Calculated density of states near the Fermi level and work function for films with (001) faces

This table holds the density of states near the Fermi level and work function of 10 films with (001) faces, calculated with PBEsol in GPAW 26.7.0. I did not relax the structures with the method used for these numbers. They were relaxed with PBE first.

```
crystal,crystal structure,film,DOS within 0.2 eV of the Fermi level (states/eV per atom),work function (eV)
GaPt(001),P2_13,9.9 Å,0.319,4.7
Fe(001),bcc,5.7 Å,1.422,4.1
Al6Co(001),C2/m,12.7 Å,0.444,4.0
PdSi(001),P2_13,7.3 Å,0.338,4.7
AlPd(001),P2_13,7.4 Å,0.317,4.5
Mg(001),fcc,15.8 Å,0.541,3.7
HfTa2C3(001),Immm,9.6 Å,0.359,4.4
Ta2NbSi6(001),C222,19.8 Å,0.584,4.3
AuSn4(001),Ccce,9.8 Å,0.484,4.3
Cu(001),fcc,10.9 Å,0.337,4.6
```

As a rule in this table, a larger work function goes together with a lower density of states near the Fermi level. I note PdSi(001) against AlPd(001) as an exception: the work function is 4.7 eV vs. 4.5 eV, so the work function of PdSi(001) is larger, while its density of states near the Fermi level, 0.338 states/eV per atom, is higher than the 0.317 states/eV per atom I get for AlPd(001).